**Maximum atomic spin moment, Fermi velocity and degree of spin polarisation near the Fermi level computed for crystals of the CsCl type that contain cobalt**

For 8 crystals of the CsCl type that contain cobalt, the table reports the maximum atomic spin moment, Fermi velocity and degree of spin polarisation near the Fermi level, computed at the r2SCAN level in VASP. All calculations start from structures previously relaxed with PBEsol.

```json
[
  {"crystal": "MnCo", "max. spin moment of an atom (μB)": 3.0, "mean Fermi velocity (×10⁵ m/s)": 3.485, "degree of spin polarisation (%)": 84.89},
  {"crystal": "CoPt", "max. spin moment of an atom (μB)": 2.2, "mean Fermi velocity (×10⁵ m/s)": 4.600, "degree of spin polarisation (%)": 79.98},
  {"crystal": "CoPd", "max. spin moment of an atom (μB)": 2.2, "mean Fermi velocity (×10⁵ m/s)": 4.241, "degree of spin polarisation (%)": 79.24},
  {"crystal": "CoRh", "max. spin moment of an atom (μB)": 2.2, "mean Fermi velocity (×10⁵ m/s)": 5.406, "degree of spin polarisation (%)": 75.36},
  {"crystal": "CoNi", "max. spin moment of an atom (μB)": 1.9, "mean Fermi velocity (×10⁵ m/s)": 3.547, "degree of spin polarisation (%)": 75.30},
  {"crystal": "CoCu", "max. spin moment of an atom (μB)": 1.8, "mean Fermi velocity (×10⁵ m/s)": 3.525, "degree of spin polarisation (%)": 64.75},
  {"crystal": "CoSn", "max. spin moment of an atom (μB)": 1.1, "mean Fermi velocity (×10⁵ m/s)": 5.798, "degree of spin polarisation (%)": 25.26},
  {"crystal": "CoRu", "max. spin moment of an atom (μB)": 2.1, "mean Fermi velocity (×10⁵ m/s)": 4.123, "degree of spin polarisation (%)": 14.31}
]
```

- Values of the maximum atomic spin moment lie between 1.1 μB, for CoSn, and 3.0 μB, for MnCo.
- In general, a higher degree of spin polarisation near the Fermi level is accompanied by a larger maximum atomic spin moment, with some exceptions.
- CoCu and CoRu run against the tendency: with a degree of spin polarisation near the Fermi level of 64.75 % against 14.31 %, CoCu has the higher degree of spin polarisation near the Fermi level, whereas its maximum atomic spin moment, 1.8 μB against 2.1 μB, is smaller.